### Computed shear modulus and maximum zone-centre phonon frequency without LO shift: crystals that contain tungsten

This page collects calculated shear modulus and maximum zone-centre phonon frequency without LO shift for 13 crystals that contain tungsten. The calculations were carried out in SevenNet at the SevenNet-0 level.

<table>
<tr><th>crystal</th><th>structure</th><th>shear modulus (GPa)</th><th>max. phonon at Γ, no LO shift (cm⁻¹)</th></tr>
<tr><td>W5Mo2</td><td>Fmmm</td><td>26.2</td><td>163</td></tr>
<tr><td>Nb2W3</td><td>C2/m</td><td>32.0</td><td>189</td></tr>
<tr><td>Nb2V2WMo</td><td>C2/m</td><td>32.2</td><td>221</td></tr>
<tr><td>TaCoW2</td><td>F-43m</td><td>40.9</td><td>133</td></tr>
<tr><td>Ta2Ru9W</td><td>P4/mmm</td><td>42.2</td><td>208</td></tr>
<tr><td>Ta2WMo</td><td>Immm</td><td>43.0</td><td>163</td></tr>
<tr><td>VWSi2</td><td>Pmc2_1</td><td>45.8</td><td>431</td></tr>
<tr><td>CoPtW8Si2</td><td>P422</td><td>55.4</td><td>439</td></tr>
<tr><td>TaNbW4</td><td>F-43m</td><td>55.4</td><td>223</td></tr>
<tr><td>TaWMoP3</td><td>R3</td><td>64.8</td><td>323</td></tr>
<tr><td>ZrWN</td><td>P3m1</td><td>68.2</td><td>480</td></tr>
<tr><td>WMoO6</td><td>P2_1/m</td><td>79.5</td><td>969</td></tr>
<tr><td>WGe2SnO8</td><td>P2/m</td><td>81.3</td><td>758</td></tr>
</table>

For WGe2SnO8, a shear modulus of 81.3 GPa is calculated, which is the highest in the table. The lowest shear modulus is that of W5Mo2, 26.2 GPa. In general, the shear modulus is higher where the maximum zone-centre phonon frequency without LO shift is higher. An exception is found for Nb2V2WMo and Ta2WMo: the maximum zone-centre phonon frequency without LO shift of Nb2V2WMo is higher (221 cm⁻¹ against 163 cm⁻¹), yet its shear modulus is lower (32.2 GPa against 43.0 GPa). Likewise, Nb2W3 is found to have a higher maximum zone-centre phonon frequency without LO shift than TaCoW2 (189 cm⁻¹ and 133 cm⁻¹, respectively), yet a shear modulus that is lower (32.0 GPa and 40.9 GPa). A nearly equal maximum zone-centre phonon frequency without LO shift (221 cm⁻¹ and 223 cm⁻¹) does not imply a similar shear modulus, as is seen for Nb2V2WMo and TaNbW4, with 32.2 GPa and 55.4 GPa.